**Static permittivity and effective electron mass of crystals of two elements**

The table holds 9 crystals of two elements with their static permittivity and effective electron mass, all calculated with r2SCAN+D3(BJ)-ATM using the unnamed plane-wave code.

```json
[
  {"crystal": "MgS (P6_3mc)", "static relative permittivity": 6.2, "electron mass (mₑ)": 0.28},
  {"crystal": "ThO2 (fluorite)", "static relative permittivity": 20.2, "electron mass (mₑ)": 1.56},
  {"crystal": "GaN (wurtzite)", "static relative permittivity": 9.8, "electron mass (mₑ)": 0.19},
  {"crystal": "KF (rock salt)", "static relative permittivity": 5.3, "electron mass (mₑ)": 0.54},
  {"crystal": "CdCl2 (R-3m)", "static relative permittivity": 6.4, "electron mass (mₑ)": 0.39},
  {"crystal": "MgCl2 (R-3m)", "static relative permittivity": 5.2, "electron mass (mₑ)": 0.38},
  {"crystal": "AlCl3 (C2/m)", "static relative permittivity": 5.4, "electron mass (mₑ)": 1.01},
  {"crystal": "AlS (P6_3mc)", "static relative permittivity": 7.1, "electron mass (mₑ)": 0.60},
  {"crystal": "CaCl2 (R-3m)", "static relative permittivity": 5.1, "electron mass (mₑ)": 0.91}
]
```

In these crystals the static permittivity and the effective electron mass look unrelated. The effective electron mass of ThO2, 1.56 mₑ, is the largest effective electron mass here, while that of GaN, 0.19 mₑ, is the smallest effective electron mass.